**Density, elastic constant C44 and minimum optical phonon frequency calculated for crystals of space group P3m1**

The table below lists the density, elastic constant C44 and minimum optical phonon frequency of 14 crystals of space group P3m1. All values were calculated with SevenNet-l3i5 in SevenNet.

```
crystal,density (g/cm³),C44 (GPa),min. optical phonon at Γ (cm⁻¹)
AlCu2Ag,7.7,10.7,29.9
ZnHgS2,5.8,17.2,43.1
MnCd2SeS2,4.5,10.4,30.7
CdCu2O3,5.9,7.7,32.8
GaIn2Te2Se,6.3,23.4,51.7
Cu2BrCl,4.7,9.0,32.9
Mg2Cd2SeS3,3.6,14.1,34.5
InCoAu2Bi,11.3,8.1,33.4
AlGa2As3,4.6,26.4,58.0
Cd2HgSeS2,5.7,12.8,26.3
LaY2ScO6,5.5,63.8,67.6
Al3Ni2Cu3Pd4,8.4,4.6,28.5
VGaC2,5.1,29.6,65.4
TiAl2Ni,4.5,45.4,116.7
```

The highest elastic constant C44 in the table belongs to LaY2ScO6 (63.8 GPa), and the lowest belongs to Al3Ni2Cu3Pd4 (4.6 GPa). The elastic constant C44 and the minimum optical phonon frequency mostly move in the same direction. A crystal with a higher elastic constant C44 usually also has a higher minimum optical phonon frequency. One exception: Cd2HgSeS2 has a higher elastic constant C44 than CdCu2O3 (12.8 GPa against 7.7 GPa), while the minimum optical phonon frequency of Cd2HgSeS2 is lower (26.3 cm⁻¹ against 32.8 cm⁻¹). Splitting the table by whether the crystals contain copper gives 4 crystals with a mean elastic constant C44 of 8.0 GPa, and a mean of 25.1 GPa for the rest.